# Computed lattice parameter a and formation energy of crystals of the CsCl type

The values in this table are lattice parameter a and formation energy for 11 crystals of the CsCl type, calculated in MACE 0.3.16 at the MACE-MPA-0 level.

```
crystal  a (Å)  formation energy (eV/atom)
HfPd     3.327                      -0.635
TiFe     2.955                      -0.407
LiHg     3.331                      -0.373
VPt      3.111                      -0.211
NiGe     2.974                      -0.047
WMo      3.164                      -0.004
InAg     3.490                       0.018
SnPb     3.897                       0.058
ZnPb     3.654                       0.166
CoMo     2.981                       0.281
PtIr     3.151                       0.394
```

At the top end of the formation energy column sits PtIr with 0.394 eV/atom. At the bottom end sits HfPd with -0.635 eV/atom. I could not see any consistent connection between the formation energies and the lattice parameters a in this set.